**Calculated mean nearest-neighbour distance, bulk modulus, Poisson's ratio and formation energy of crystals of three elements**

The values in this table come from PET-MAD-S 1.6 calculations in UPET and cover the mean nearest-neighbour distance, bulk modulus, Poisson's ratio and formation energy of 9 crystals of three elements.

```
crystal	mean nearest-neighbour distance (Å)	bulk modulus (GPa)	Poisson's ratio	formation energy (eV/atom)
Y5Si3Ge (P6_3/mcm)	2.937	63	0.2269	-0.7708
Zr4WSi5 (R-3m)	2.630	131	0.3740	-0.4890
TiVGe2 (Pmmm)	2.590	128	0.3307	-0.2667
Zn4TeS3 (Amm2)	2.377	66	0.2987	-0.8545
Hf3Nb2C5 (I4/mmm)	2.260	245	0.2077	-0.9607
Ga6As5N (P31m)	2.244	76	0.2428	-0.3711
TaVC2 (P-6)	2.087	242	0.2854	-0.1515
Ge5SnN8 (R-3m)	1.941	218	0.2136	-0.0005
ZnCN2 (R-3m)	1.461	119	0.3586	-0.1671
```

The Poisson's ratio does not follow the bulk modulus in any clear way here. For Hf3Nb2C5 and TaVC2, the Poisson's ratio differs clearly (0.2077 and 0.2854), although the bulk modulus is nearly the same (245 GPa and 242 GPa). Zr4WSi5 has the highest Poisson's ratio in the table, at 0.3740, and Hf3Nb2C5 the lowest, at 0.2077.